# Crystals of space group P3m1: formation energy and maximum zone-centre phonon frequency without LO shift

We calculated the formation energy and maximum zone-centre phonon frequency without LO shift for 12 crystals of space group P3m1, using PBE in VASP 6.6.1, and collected the results in the table that follows.

| crystal | formation energy (eV/atom) | max. phonon at Γ, no LO shift (cm⁻¹) |
|---|---|---|
| Cd2AsBr | -0.3727 | 196 |
| ZnPb2Te2S | -0.3078 | 218 |
| HgPbS2 | -0.2265 | 247 |
| CdPbSeS | -0.4866 | 250 |
| Zn6Te2Se3S | -0.6036 | 300 |
| Zn2Cd2SeS3 | -0.6725 | 311 |
| Al2GaSbAs2 | -0.2982 | 353 |
| Si3Ge5 | 0.0270 | 455 |
| Zn2Be2SeS3 | -0.8120 | 590 |
| CaTiSeO2 | -2.4443 | 598 |
| VAlC2 | 0.1256 | 775 |
| InBPN | -0.1214 | 904 |

Knowing the formation energy of a crystal here doesn't tell you much about its maximum zone-centre phonon frequency without LO shift, since the two aren't related in any obvious way.